Calculated density of states near the Fermi level and formation energy for 14 crystals of space group P-3m1 that contain ruthenium are given in the table. The calculations used PBEsol as implemented in GPAW.

```
crystal   DOS within 0.2 eV of the Fermi level (states/eV per atom)  formation energy (eV/atom)
Co2Ru                                                          1.42                       0.181
ZrRuN2                                                         0.66                      −0.525
AlCu2Ru                                                        0.81                       0.100
IrRu                                                           0.86                      −0.019
Co2RuSi6                                                       0.36                      −0.479
Al6Ni2Ru                                                       0.50                      −0.369
ZrRu2N3                                                        0.61                      −0.325
RuMoN2                                                         0.82                      −0.044
CoRu                                                           1.04                       0.111
Ni2RuSi6                                                       0.26                      −0.424
NiRu2                                                          1.39                       0.149
Al6Cu2Ru                                                       0.38                      −0.212
Ru3Mo2                                                         0.99                       0.143
PtRu5                                                          1.03                       0.077
```

ZrRuN2 shows the lowest formation energy (−0.525 eV/atom), and Co2Ru the highest (0.181 eV/atom). On the whole, the formation energy follows the density of states near the Fermi level: where the density of states near the Fermi level is higher, the formation energy is usually higher too. This does not hold for ZrRuN2 and Al6Cu2Ru. Although the density of states near the Fermi level of ZrRuN2 is higher (0.66 states/eV per atom compared with 0.38 states/eV per atom), its formation energy is lower (−0.525 eV/atom compared with −0.212 eV/atom). IrRu and AlCu2Ru form a further exception: IrRu has the higher density of states near the Fermi level (0.86 states/eV per atom against 0.81 states/eV per atom), yet its formation energy of −0.019 eV/atom is lower than the 0.100 eV/atom of AlCu2Ru. For the 3 crystals that contain nitrogen, the formation energy averages −0.298 eV/atom. The remaining crystals average −0.067 eV/atom.